### Band gap, mean nearest-neighbour distance and surface energy of films that contain indium

This table holds calculated values of the band gap, mean nearest-neighbour distance and surface energy for 11 films that contain indium. All calculations used PBEsol and were run in the unnamed plane-wave code.

```
crystal           crystal structure    film  band gap (eV)  mean nearest-neighbour distance (Å)  surface energy (J/m²)
InN(110)                  rock salt   9.9 Å            0.0                                2.242                    1.7
GaIn3AsN3(11-20)               P3m1   8.9 Å            0.0                                2.128                    0.5
Sc3In2N5(100)                  C2/m   4.6 Å            0.0                                2.116                    2.4
Al2GaInN4(100)                  I-4   9.1 Å            0.5                                1.870                    2.6
GaInN2(010)                      Cm   8.4 Å            0.8                                1.961                    1.5
AlInSbAs(11-20)                P3m1  10.8 Å            0.9                                2.541                    0.5
Ga2In3As5(11-20)                R3m   8.4 Å            1.0                                2.512                    0.5
GaInP2(11-20)                  P3m1  10.0 Å            1.3                                2.385                    0.6
Ga2InP3(10-10)               P6_3mc   3.4 Å            1.9                                2.324                    0.5
InBiO3(11-20)                   R3c   8.8 Å            2.0                                2.125                    1.0
InF3(11-20)                    R-3c   8.1 Å            3.1                                2.023                    0.7
```

As a rule, the surface energy tends to be lower where the mean nearest-neighbour distance is larger. Against the tendency, the surface energy of InN(110) is higher than that of InF3(11-20) (1.7 J/m² against 0.7 J/m²), even though InN(110) has the larger mean nearest-neighbour distance (2.242 Å against 2.023 Å). With 2.116 Å and 2.125 Å, Sc3In2N5(100) and InBiO3(11-20) are nearly equal in mean nearest-neighbour distance, yet the surface energy is 2.4 J/m² for Sc3In2N5(100) and 1.0 J/m² for InBiO3(11-20).